Calculated density and volume per atom of crystals of four elements

UPET was used with PET-MAD-S 1.6 to calculate the density and volume per atom of the 11 crystals of four elements tabulated below. Please note that the mean atomic mass is fixed by the formula alone and is not one of the calculated quantities.

```
crystal,structure,mean atomic mass (u),density (g/cm³),volume per atom (Å³)
ScAl2Ga3As6,P31m,63.14,4.387,23.90
Sc8AlInN10,P2/m,32.08,4.802,11.09
Ti2VMoSi8,C222,38.94,4.866,13.29
AlGaIn2As4,P-4m2,78.25,5.088,25.54
GaCuTeS,Pmm2,73.23,5.334,22.80
ZnCdSn2As4,I-4,89.36,5.537,26.80
Be3Hg2SeS4,R3m,63.54,5.552,19.00
La4CrWO12,Amm2,54.64,5.622,16.14
Li2TaAgO4,P-6m2,45.84,5.855,13.00
Ba2CaWO6,I4/m,59.46,6.663,14.82
Y4InAgHg2,R-3m,122.44,8.036,25.30
```

As a rule, though not without exception, a higher mean atomic mass is accompanied by a larger volume per atom in this set. The trend does not hold for GaCuTeS and ScAl2Ga3As6. Although GaCuTeS has the higher mean atomic mass of the two (73.23 u versus 63.14 u), its volume per atom of 22.80 Å³ is smaller than that of ScAl2Ga3As6 (23.90 Å³). Averaged over the 3 entries that contain arsenic, the volume per atom is 25.41 Å³, compared with 16.93 Å³ for the rest.